Formation energy, elastic constant C13, density and elastic constant C12 of selected crystals that contain tin

All values below are calculated results, not measurements: formation energy, elastic constant C13, density and elastic constant C12 of 17 crystals that contain tin, obtained with PET-OMAD-S using UPET.

```
crystal      structure  formation energy (eV/atom)  C13 (GPa)  density (g/cm³)  C12 (GPa)
TiSnN2            R-3m                     -0.6115      86.64            6.699       86.6
MgAg2SnS4          I-4                     -0.5506      50.27            4.355       51.9
SnPb6S7            R-3                     -0.5377      45.05            7.403       28.2
CaLiSn        P6_3/mmc                     -0.4587       2.20            3.605       50.7
Cu2ZnSnSe4       I-42m                     -0.3647      53.69            5.753       54.0
HgSnTeSe           R3m                     -0.2353      48.93            8.272       43.6
Nb5Sn3          I4/mcm                     -0.1288      89.92            8.952      119.2
Cu3Au3Sn5Bi       P3m1                     -0.1118      60.35           10.547       71.4
SiSnP2           I-42d                      0.0261      37.29            4.106       66.6
Cu3Ag3Sn2         P4mm                      0.0682      91.19            9.585      104.0
CuAgSn            I4mm                      0.0727      85.16            9.276       91.7
Cu2AgSn          P-6m2                      0.1791      74.95            8.498      106.6
SnPb3             P3m1                      0.2059      21.13            7.748       25.5
Ta3GeSnC3          R3m                      0.3913     131.85           10.003      105.1
Ge3Sn5C2         I-4m2                      0.4804      56.55            6.094       41.5
TaGe2Sn           P3m1                      0.6002      69.97            7.006       42.6
SnPb2C            P3m1                      0.8002      33.86            9.048       30.5
```

Elastic constant C13 ranges from 2.20 GPa for CaLiSn to 131.85 GPa for Ta3GeSnC3. Crystals with a higher elastic constant C13 tend to have a higher elastic constant C12 as well, though not without exceptions.

Ge3Sn5C2 goes against this: its elastic constant C13 is higher than that of SiSnP2 (56.55 GPa against 37.29 GPa), yet its elastic constant C12 is lower (41.5 GPa against 66.6 GPa). For the 3 entries that contain lead, the average elastic constant C13 comes to 33.35 GPa, and for the remainder to 67.07 GPa.